**Table of band gaps for crystals of space group Fmm2 that contain silicon**

This exercise uses calculated data for 8 crystals of space group Fmm2 that contain silicon. The table gives band gaps, obtained with PBE in CP2K. All crystal structures had been optimized with PBEsol before the calculations. The mean atomic mass is not a calculated result. It follows directly from the chemical formula. Band gaps calculated with PBE are usually smaller than measured ones.

```
crystal   band gap (eV)  mean atomic mass (u)
VWMoSi6             0.0                 55.47
W3Si5Ge             0.0                 84.95
W3Si4Ge2            0.0                 89.90
Si3Sn               0.2                 50.74
Si3SnO8             3.6                 27.58
TiSi3O8             4.3                 21.68
Si3GeO8             4.7                 23.74
HfSi3O8             4.8                 32.56
```

Of the crystals in the table, 4 contain oxygen. Their average band gap is 4.3 eV. For the remaining crystals the average is 0.1 eV. A tendency appears when we sort by the mean atomic mass. As the mean atomic mass becomes higher, the band gap mostly becomes smaller. An example against the trend is HfSi3O8 compared with TiSi3O8. With 32.56 u against 21.68 u, HfSi3O8 has the higher mean atomic mass. Its band gap, however, is larger: 4.8 eV against 4.3 eV.